## Table of volume per atom and minimum direct gap for crystals that contain germanium

For 19 crystals that contain germanium, the table gives the volume per atom and minimum direct gap as calculated with PW91 using VASP 6.6.1.

| crystal | volume per atom (Å³) | minimum direct gap (eV) |
|---|---|---|
| Si3GeO8 (P2/m) | 8.442 | 3.553 |
| Si5GeN8 (F-43m) | 8.710 | 3.539 |
| CsGeI2Br (Pmmm) | 40.515 | 1.876 |
| Ge3N4 (Fd-3m) | 10.429 | 1.716 |
| SiGe3O8 (P2/m) | 9.394 | 1.712 |
| Ge3N4 (P6_3/m) | 12.999 | 1.623 |
| GeO2 (rutile) | 9.866 | 1.052 |
| ZrGeO4 (P-4m2) | 11.006 | 0.932 |
| Y2TiGeO6 (R32) | 14.550 | 0.903 |
| Hf5GeN8 (F-43m) | 12.842 | 0.724 |
| SiGe (Pmma) | 22.109 | 0.609 |
| GeSnO4 (Cmmm) | 11.203 | 0.608 |
| SiGe (Pmna) | 22.108 | 0.579 |
| GeSe (R3m) | 23.665 | 0.489 |
| Si3Ge5 (P3m1) | 22.560 | 0.293 |
| Si6GeSn (R3m) | 22.558 | 0.249 |
| Sc2GeTe4 (I-4m2) | 29.454 | 0.247 |
| TiGe (zinc blende) | 25.009 | 0.238 |
| SiGe3 (R3m) | 23.076 | 0.180 |

A larger minimum direct gap mostly goes with a smaller volume per atom. CsGeI2Br has a larger minimum direct gap than GeSnO4 (1.876 eV against 0.608 eV). Its volume per atom, at 40.515 Å³, is nevertheless larger than the 11.203 Å³ of GeSnO4. CsGeI2Br has the largest volume per atom in the table (40.515 Å³). The smallest belongs to Si3GeO8 (8.442 Å³).

PW91 usually gives volumes slightly larger than measured, and so densities slightly too low.